Comparing longitudinal speed of sound, volume per atom and Debye temperature across crystals of space group Imma

In this example we look at 7 crystals of space group Imma. For each of them the table gives the longitudinal speed of sound, volume per atom and Debye temperature, all calculated with PET-OMat-S using UPET 0.3.1.

```
crystal  longitudinal speed of sound (km/s)  volume per atom (Å³)  elastic Debye temperature (K)
ZnSiH6                                5.225                 12.06                          445.9
TiSnS4                                4.513                 22.35                          309.8
CeFeRu                                3.776                 17.01                          190.1
ZnGeH6                                4.665                 12.82                          389.2
ZnSnH6                                4.250                 14.87                          350.5
HfVW                                  4.238                 17.31                          251.0
KPbP                                  3.018                 28.92                          173.7
```

As a rule of thumb for this table, a higher longitudinal speed of sound mostly comes with a higher Debye temperature, even if not every pair of crystals follows it. Not every pair follows the trend, however. TiSnS4 has a higher longitudinal speed of sound than ZnSnH6, with 4.513 km/s compared with 4.250 km/s, but its Debye temperature of 309.8 K is lower than the 350.5 K of ZnSnH6. Of all the crystals listed, ZnSiH6 has the highest Debye temperature (445.9 K) and KPbP the lowest (173.7 K). A clean comparison is possible when only one element changes, moving down a group of the periodic table. In the series ZnSiH6 445.9 K, ZnGeH6 389.2 K, ZnSnH6 350.5 K, the Debye temperature falls at every step. It can also help to split the table into groups. The 3 crystals that contain zinc have a mean Debye temperature of 395.2 K, while the rest have a mean of 231.2 K.